### Electronic permittivity and band gap for a set of crystals that contain zinc: calculated values

Calculations with SG4 in VASP 6.6.1 were carried out for 7 crystals that contain zinc. The table gives the resulting electronic permittivity and band gap. Prior to these calculations, all structures were relaxed with r2SCAN. Unlike the other columns, the mean atomic mass is derived from the formula alone and was not calculated.

| crystal | structure | electronic relative permittivity | band gap (eV) | mean atomic mass (u) |
|---|---|---|---|---|
| ZnMoN2 | P6_3/mmc | 14.31 | 0.25 | 47.34 |
| Zn2SeS | I-42d | 6.69 | 1.59 | 60.45 |
| MgZn3Se2S2 | C2 | 6.04 | 1.86 | 55.31 |
| MgZnSeS | Cc | 5.45 | 2.18 | 50.18 |
| TiZn2SnO6 | R3 | 5.35 | 2.61 | 39.33 |
| Mg3ZnSe2S2 | C2 | 4.94 | 2.45 | 45.04 |
| MgTiZnSnO6 | R3 | 4.81 | 2.82 | 35.23 |

The electronic permittivity ranges from 4.81 for MgTiZnSnO6 to 14.31 for ZnMoN2. There is a general tendency for the electronic permittivity to be lower in crystals with a larger band gap. The tendency does not hold for TiZn2SnO6 and Mg3ZnSe2S2: with 2.61 eV the band gap of TiZn2SnO6 is larger than the 2.45 eV of Mg3ZnSe2S2, while the electronic permittivity of TiZn2SnO6, 5.35, is higher than that of Mg3ZnSe2S2, 4.94. Averaged over the 4 crystals that contain magnesium, the electronic permittivity is 5.31. For the others, the average is 8.78.